**Calculated lattice parameter c and volume per atom for crystals of space group R3c**

For 6 crystals of space group R3c, lattice parameter c and volume per atom were calculated with HSE06 in VASP. The table sums up what came out. Keep in mind that the mean atomic mass is taken from the formula rather than calculated.

```
crystal,mean atomic mass (u),c (Å),volume per atom (Å³)
AlGaO3,29,13.1861,9.04
LiNbO3,30,13.8296,10.51
AlInO3,38,13.3535,10.16
LiTaO3,47,13.7834,10.51
LiTaS3,57,16.7716,18.99
LiTaSe3,85,17.5895,21.91
```

Sorting by lattice parameter c mostly sorts by volume per atom as well: crystals with a larger lattice parameter c generally show a larger volume per atom. For LiTaO3 13.7834 Å, LiTaS3 16.7716 Å, LiTaSe3 17.5895 Å, with one element stepping down the periodic table, the lattice parameter c goes up at every step.